Computed density of states near the Fermi level, surface energy, mean nearest-neighbour distance and work function for a set of films with (10-10) faces

The following table reports calculated density of states near the Fermi level, surface energy, mean nearest-neighbour distance and work function for 12 films with (10-10) faces, obtained with PBE in the unnamed plane-wave code.

\begin{tabular}{lrrrrrr}
\hline
crystal & crystal structure & film & DOS within 0.2 eV of the Fermi level (states/eV per atom) & surface energy (J/m²) & mean nearest-neighbour distance (Å) & work function (eV) \\
\hline
Ti3Ta3Cu2Ru4(10-10) & P-3m1 & 3.8 Å & 1.0 & 2.29 & 2.47 & 3.93 \\
FePt(10-10) & R-3m & 5.5 Å & 1.0 & 1.83 & 2.57 & 4.83 \\
AlW2N(10-10) & P6\_3/mmc & 12.3 Å & 0.5 & 2.10 & 2.25 & 4.42 \\
NbAl5(10-10) & P6\_322 & 4.3 Å & 0.8 & 1.69 & 2.71 & 4.14 \\
AlNi(10-10) & R-3m & 7.1 Å & 0.5 & 1.40 & 2.38 & 4.35 \\
ZrHf5N6(10-10) & P-62m & 4.7 Å & 0.7 & 2.49 & 2.11 & 3.80 \\
ReB2(10-10) & P6\_3/mmc & 5.0 Å & 0.4 & 3.05 & 1.87 & 4.63 \\
NbMoAs2(10-10) & P-3m1 & 5.8 Å & 1.0 & 1.18 & 2.59 & 4.57 \\
FePd(10-10) & R-3m & 5.5 Å & 0.9 & 1.63 & 2.54 & 4.45 \\
TaNb5N6(10-10) & P-62m & 13.3 Å & 0.4 & 2.85 & 2.18 & 4.05 \\
Pd(10-10) & hcp & 4.8 Å & 1.9 & 1.29 & 2.70 & 5.24 \\
SrCu4As2(10-10) & R-3m & 3.6 Å & 0.3 & 0.91 & 2.47 & 3.84 \\
\hline
\end{tabular}

The density of states near the Fermi level ranges from 0.3 states/eV per atom for SrCu4As2(10-10) to 1.9 states/eV per atom for Pd(10-10). In general, the mean nearest-neighbour distance increases with the density of states near the Fermi level, so that a higher density of states near the Fermi level mostly goes along with a larger mean nearest-neighbour distance. This trend is not without exceptions. ZrHf5N6(10-10) has a higher density of states near the Fermi level than SrCu4As2(10-10) (0.7 states/eV per atom against 0.3 states/eV per atom), yet its mean nearest-neighbour distance is smaller (2.11 Å against 2.47 Å).